The table below lists bulk modulus, formation energy and mean nearest-neighbour distance for 7 crystals of space group P2/m that contain sulfur. These are calculated values, obtained with PBEsol using the unnamed plane-wave code. The average atomic mass is just a consequence of the composition, so it is not an output of the calculations.

\begin{tabular}{lrrrr}
\hline
crystal & bulk modulus (GPa) & formation energy (eV/atom) & mean nearest-neighbour distance (Å) & mean atomic mass (u) \\
\hline
Cd4Te2SeS & 64.8 & -0.3564 & 2.8290 & 102.0 \\
Pb4Te2SeS & 50.2 & -0.4483 & 3.0551 & 149.4 \\
Ge4Te2SeS & 61.8 & -0.1543 & 2.7875 & 82.1 \\
Pb2SeS & 56.8 & -0.5474 & 2.9807 & 131.4 \\
TaNbS5 & 80.1 & -0.6539 & 2.3680 & 62.0 \\
Sn4Te2SeS & 52.3 & -0.3618 & 2.9764 & 105.1 \\
Zn4Te2SeS & 74.9 & -0.2863 & 2.6433 & 78.5 \\
\hline
\end{tabular}

At the top end of the formation energy column sits Ge4Te2SeS with -0.1543 eV/atom. At the bottom end sits TaNbS5 with -0.6539 eV/atom. I could not see any consistent connection between the mean atomic masses and the formation energies in this set.